The table below lists the volume per atom and density of 11 crystals that contain oxygen, calculated with PET-OMAD-S in UPET 0.3.1. Unlike the other columns, the mean atomic mass is obtained from the formula rather than from the calculations.

```
crystal	volume per atom (Å³)	mean atomic mass (u)	density (g/cm³)
Li6ZnO4 (P4_2/nmc)	8.9	15.5	2.9
SrTiO3 (P4mm)	11.8	36.7	5.2
Ca2WSeO8 (I-4)	12.5	39.2	5.2
LaTiSO2 (P4/mmm)	15.0	50.2	5.5
BaSrTi2O6 (Pmm2)	12.2	41.7	5.7
BaSrTi2O6 (Fm-3m)	12.2	41.7	5.7
HfTi3O8 (C2/m)	10.8	37.5	5.8
CaHfAl2O6 (R32)	9.8	36.9	6.3
ZnSnO3 (R3c)	11.3	46.4	6.8
BaSrHf2O6 (Imm2)	13.9	67.8	8.1
TaAgO3 (R-3c)	12.0	67.4	9.4
```

For most pairs of crystals, the one with the higher density also has the higher mean atomic mass. One counterexample is CaHfAl2O6, whose density of 6.3 g/cm³ is higher than that of LaTiSO2 (5.5 g/cm³). Its mean atomic mass of 36.9 u is nevertheless lower than the 50.2 u found for LaTiSO2. The smaller density of LaTiSO2 relative to CaHfAl2O6 comes from the volume per atom alone: 15.0 Å³ for LaTiSO2 and 9.8 Å³ for CaHfAl2O6. This outweighs the heavier atoms of LaTiSO2. With 9.4 g/cm³, the density of TaAgO3 is the highest in the table. That of Li6ZnO4, 2.9 g/cm³, is the lowest.